Values of change in volume per atom and maximum gap near the Fermi level for a set of point defects in crystals that contain copper

For 11 point defects in crystals that contain copper, I calculated the change in volume per atom and maximum gap near the Fermi level with PBEsol in the unnamed code, and the results are in the table below.

| crystal | crystal structure | defect | change in volume (%) | max. gap near the Fermi level (eV) |
|---|---|---|---|---|
| CuPN2 | I-42d | 5% Ge | 4.534 | 0.60 |
| LaCuO2 | R-3m | Se-doped, cell of 32 atoms | 3.780 | 2.14 |
| GaCuS2 | I-42d | 25% Hg | 3.300 | 0.58 |
| HfCu2Se3 | C2/m | I-doped, cell of 24 atoms | 3.053 | 0.56 |
| Hf2CoCuGe2 | R3m | Ru-doped, cell of 24 atoms | 2.134 | 0.61 |
| BaScCuSe3 | Cmcm | I-doped, cell of 36 atoms | 1.942 | 0.63 |
| GaCuTe2 | I-42d | 10% Ag | 1.073 | 0.32 |
| AlGaCu2S4 | I-42m | As-doped, cell of 32 atoms | 1.055 | 0.57 |
| Cu2S | P4_32_12 | 6.25% P | 0.005 | 0.53 |
| GaCuO2 | Pna2_1 | Al-doped, cell of 32 atoms | -0.674 | 0.22 |
| Cu2O | Pn-3m | 6.25% Be | -2.572 | 0.47 |

- Broadly speaking, a crystal with a larger maximum gap near the Fermi level also has a larger change in volume per atom, but the pattern is not strict.
- Against this, I-doped BaScCuSe3 has a larger maximum gap near the Fermi level than GaCuS2 with 25% Hg (0.63 eV against 0.58 eV), while its change in volume per atom is smaller: 1.942 % against 3.300 %.
- Looking at maximum gap near the Fermi level, Se-doped LaCuO2 comes out highest at 2.14 eV and Al-doped GaCuO2 lowest at 0.22 eV.